Results for point defects in crystals that contain nitrogen: outward shift of the neighbours and defect formation energy

Using UPET 0.3.1 with PET-OMat-S, we calculated the outward shift of the neighbours and defect formation energy of 9 point defects in crystals that contain nitrogen. The table summarizes the values.

```
crystal	crystal structure	defect	mean outward shift of neighbours (Å)	defect formation energy (eV)
Zr3CN2	P-3m1	Zr vacancy (next to 3 C and 3 N), cell of 23 atoms	0.095	5.1
Sc2InN3	C2/m	In vacancy, cell of 35 atoms	0.102	4.2
ScAlInN3	P3m1	In-on-Al antisite, cell of 24 atoms	0.109	3.3
Sc2Al3In3N8	Cmm2	In-on-Al antisite (site 1 of 2), cell of 32 atoms	0.205	2.8
Al2GaB3N6	P31m	Ga-on-Al antisite, cell of 36 atoms	0.045	2.1
TiN	NiAs type	Ti vacancy, cell of 47 atoms	0.074	1.0
ZrHfTiN3	P3m1	Ti-on-Zr antisite, cell of 24 atoms	-0.048	0.2
Ta2NbN3	Pmc2_1	Nb-on-Ta antisite (3-fold site), cell of 24 atoms	0.030	0.1
TaWMoN3	R3	Ta-on-Mo antisite, cell of 24 atoms	-0.001	-1.5
```

The highest defect formation energy in the table belongs to the Zr vacancy in Zr3CN2 (5.1 eV), and the lowest belongs to the Ta-on-Mo antisite in TaWMoN3 (−1.5 eV). The outward shift of the neighbours and the defect formation energy mostly move in the same direction. A crystal with a larger outward shift of the neighbours usually also has a higher defect formation energy.

Comparing the In-on-Al antisite in Sc2Al3In3N8 with the Zr vacancy in Zr3CN2 shows an exception. The outward shift of the neighbours of the In-on-Al antisite in Sc2Al3In3N8 is larger (0.205 Å against 0.095 Å), while its defect formation energy is lower (2.8 eV against 5.1 eV). The 3 crystals that contain indium have a mean defect formation energy of 3.4 eV. For the others, the mean is 1.2 eV. The energies listed assume neutral defects and atoms exchanged with the pure elements.